For 6 crystals that contain arsenic I calculated the c-axis thermal expansion coefficient at 300 K, bulk modulus and phonon-limited hole mobility at 300 K with PBEsol, using Quantum ESPRESSO, and collected the results below. For the mobility, the bands were fitted to HSE06 in VASP, and the electron–phonon couplings come from a GGA in Quantum ESPRESSO.

```json
[
  {"crystal": "B2SbAs", "structure": "R3m", "c-axis thermal expansion coefficient at 300 K (×10⁻⁶/K)": 4.2, "bulk modulus (GPa)": 118.53, "hole mobility at 300 K (cm²/(V s))": 3130.1},
  {"crystal": "AlBAs2", "structure": "P-4m2", "c-axis thermal expansion coefficient at 300 K (×10⁻⁶/K)": 4.6, "bulk modulus (GPa)": 95.63, "hole mobility at 300 K (cm²/(V s))": 837.4},
  {"crystal": "AlBAs2", "structure": "R3m", "c-axis thermal expansion coefficient at 300 K (×10⁻⁶/K)": 3.3, "bulk modulus (GPa)": 90.52, "hole mobility at 300 K (cm²/(V s))": 636.7},
  {"crystal": "GaAlAs2", "structure": "R3m", "c-axis thermal expansion coefficient at 300 K (×10⁻⁶/K)": 5.2, "bulk modulus (GPa)": 70.65, "hole mobility at 300 K (cm²/(V s))": 240.4},
  {"crystal": "AlAs", "structure": "wurtzite", "c-axis thermal expansion coefficient at 300 K (×10⁻⁶/K)": 3.6, "bulk modulus (GPa)": 72.30, "hole mobility at 300 K (cm²/(V s))": 237.7},
  {"crystal": "Al2AsP", "structure": "P3m1", "c-axis thermal expansion coefficient at 300 K (×10⁻⁶/K)": 2.9, "bulk modulus (GPa)": 79.16, "hole mobility at 300 K (cm²/(V s))": 237.5}
]
```

B2SbAs has the highest phonon-limited hole mobility at 300 K in the table at 3130.1 cm²/(V s), and Al2AsP the lowest at 237.5 cm²/(V s). As a rule, though with exceptions, the bulk modulus is higher where the phonon-limited hole mobility at 300 K is higher. GaAlAs2 and Al2AsP go against this. GaAlAs2 has the higher phonon-limited hole mobility at 300 K of the two (240.4 cm²/(V s) against 237.5 cm²/(V s)), yet its bulk modulus is lower: 70.65 GPa against 79.16 GPa. Mean phonon-limited hole mobility at 300 K: 1534.7 cm²/(V s) for the 3 crystals that contain boron, 238.5 cm²/(V s) for all others.